Calculated density, Young's modulus, electron–phonon coupling constant and electron mean free path at 300 K of crystals of three elements

The table lists the density, Young's modulus, electron–phonon coupling constant and electron mean free path at 300 K of 9 crystals of three elements, calculated with PBEsol in the unnamed code.

| crystal | structure | density (g/cm³) | Young's modulus (GPa) | electron–phonon coupling λ | electron mean free path at 300 K (nm) |
|---|---|---|---|---|---|
| NbMo2Si6 | C222 | 6.154 | 382.55 | 0.2 | 8 |
| Ti2InGe | P6_3/mmc | 6.240 | 120.56 | 0.3 | 5 |
| Ta2NbN3 | P-6 | 12.236 | 473.14 | 0.1 | 32 |
| LaAlGa | P-6m2 | 5.484 | 123.43 | 0.5 | 4 |
| TaRh6Mo | P-6m2 | 13.254 | 396.74 | 0.3 | 10 |
| PtWGe2 | Heusler | 14.603 | 206.47 | 0.3 | 12 |
| Ta3NbC4 | Cmmm | 12.950 | 553.08 | 0.8 | 4 |
| In2Ni6C | Fm-3m | 9.386 | 151.84 | 0.3 | 6 |
| Ta3MoSi2 | Fmm2 | 12.464 | 292.39 | 0.6 | 3 |

The electron–phonon coupling constant ranges from 0.1 for Ta2NbN3 to 0.8 for Ta3NbC4. In general, the electron mean free path at 300 K falls as the electron–phonon coupling constant rises, although not in every case. PtWGe2 departs from this tendency: its electron–phonon coupling constant is larger than that of NbMo2Si6 (0.3 against 0.2), yet its electron mean free path at 300 K is longer (12 nm against 8 nm).